## Crystals of two elements and their density and shortest interatomic distance

The density and shortest interatomic distance given here for 6 crystals of two elements are calculated values, obtained with PBE in the unnamed code. The volumes given by PBE tend to exceed measured values slightly. As a result, densities come out slightly too low.

| crystal | density (g/cm³) | shortest distance (Å) |
|---|---|---|
| TaAs (CsCl type) | 12.8 | 2.78 |
| BaS (rock salt) | 4.2 | 3.21 |
| Na2S (antifluorite) | 1.8 | 2.84 |
| Fe4N (Pm-3m) | 7.3 | 1.89 |
| K2S (antifluorite) | 1.8 | 3.23 |
| CuAu (P4/mmm) | 14.4 | 2.73 |

Crystals with a higher density tend to have a smaller shortest interatomic distance. An exception is formed by TaAs and Fe4N: TaAs has the higher density (12.8 g/cm³ against 7.3 g/cm³), yet its shortest interatomic distance is larger (2.78 Å against 1.89 Å). A mean density of 2.6 g/cm³ is found for the 3 crystals that contain sulfur. The others average 11.5 g/cm³.